### Crystals that contain sulfur: calculated density, longitudinal speed of sound and elastic constant C33

The entries of the following table give the density, longitudinal speed of sound and elastic constant C33 of 12 crystals that contain sulfur, as computed with PET-OMAD-S in UPET.

\begin{tabular}{lrrr}
\hline
crystal & density (g/cm³) & longitudinal speed of sound (km/s) & C33 (GPa) \\
\hline
AlGaS3 (R3c) & 3.7 & 6.4 & 160 \\
Zn3Be2Hg3S8 (P3m1) & 5.6 & 4.3 & 158 \\
SiS2 (P3\_221) & 2.4 & 5.0 & 112 \\
ZnCuAgSiS4 (I-4) & 4.3 & 5.2 & 108 \\
CdPbS2 (R-3m) & 7.1 & 3.8 & 100 \\
CdS (P6\_3mc) & 4.8 & 4.1 & 94 \\
Zn4TeSeS2 (I-42m) & 5.0 & 4.5 & 88 \\
AgBiS2 (R-3m) & 7.4 & 3.5 & 80 \\
Pb8TeSeS6 (R-3m) & 7.9 & 3.3 & 68 \\
Mg5Se2S3 (I-4m2) & 2.6 & 5.2 & 62 \\
Mg2SeS (P-4m2) & 2.7 & 5.0 & 60 \\
AlPS4 (I-4) & 2.3 & 4.4 & 39 \\
\hline
\end{tabular}

- The density ranges from 2.3 g/cm³ for AlPS4 to 7.9 g/cm³ for Pb8TeSeS6.
- Sorting the crystals by longitudinal speed of sound reveals a general tendency for the density to be lower where the longitudinal speed of sound is higher.
- Comparing ZnCuAgSiS4 with AlPS4 shows a departure from the tendency: ZnCuAgSiS4 has the higher longitudinal speed of sound (5.2 km/s versus 4.4 km/s) but the higher density (4.3 g/cm³ versus 2.3 g/cm³).